Mean nearest-neighbour distance, lattice parameter c and formation energy of crystals of space group Pmn2_1 that contain nitrogen

Calculations with PET-OMAD-S in UPET provide the mean nearest-neighbour distance, lattice parameter c and formation energy of the 8 crystals of space group Pmn2_1 that contain nitrogen shown in the table below.

| crystal | mean nearest-neighbour distance (Å) | c (Å) | formation energy (eV/atom) |
|---|---|---|---|
| Hf2TiNbN4 | 2.1723 | 5.247 | -1.75 |
| ZrTiN | 2.1351 | 5.116 | -1.42 |
| TiNbN | 2.0823 | 4.822 | -1.29 |
| TiMoN | 2.0542 | 4.706 | -1.09 |
| ScAlN2 | 1.9666 | 4.481 | -1.61 |
| InAlN2 | 1.9492 | 5.297 | -0.69 |
| Zn3MoN4 | 1.9199 | 5.287 | -0.31 |
| B2AsN | 1.6942 | 4.842 | -0.06 |

The table shows a broad inverse tendency: where the formation energy is higher, the mean nearest-neighbour distance is usually smaller. TiNbN departs from this trend. Its formation energy is higher than that of ScAlN2 (-1.29 eV/atom against -1.61 eV/atom), yet its mean nearest-neighbour distance is larger (2.0823 Å against 1.9666 Å).